Here are gap between filled and empty levels and substitution energy for 10 point defects in crystals that contain tellurium. The calculations used r2SCAN and were carried out in VASP.

| crystal | crystal structure | defect | gap between filled and empty levels (eV) | substitution energy (eV) |
|---|---|---|---|---|
| Mg2InAgTe4 | I-42m | Cd-doped, cell of 40 atoms | 0.000 | 0.92 |
| ZnCd3Te2S2 | Cmm2 | Au-doped, cell of 32 atoms | 0.000 | 2.15 |
| BeTeO4 | I-4 | In-doped, cell of 30 atoms | 0.000 | 3.67 |
| ZnTe | wurtzite | Bi-doped, cell of 36 atoms | 0.000 | 2.79 |
| NaAlTeS | Pmm2 | Bi-doped, cell of 32 atoms | 0.262 | 1.37 |
| AlGaTeS2 | Imm2 | I-doped, cell of 30 atoms | 0.315 | 1.13 |
| Mg5Te3Se2 | R-3m | Hg-doped, cell of 30 atoms | 0.373 | 2.62 |
| InCuTe2 | I-42d | Ga-doped, cell of 32 atoms | 0.468 | 0.16 |
| Zn4CdTe4Se | Imm2 | Hg-doped, cell of 50 atoms | 1.419 | 0.87 |
| SrTe | rock salt | Zn-doped, cell of 32 atoms | 2.005 | 4.19 |

No clear trend links gap between filled and empty levels and substitution energy in these data.

Defect energies use the pure elements as the reference for exchanged atoms. Every defect is neutral.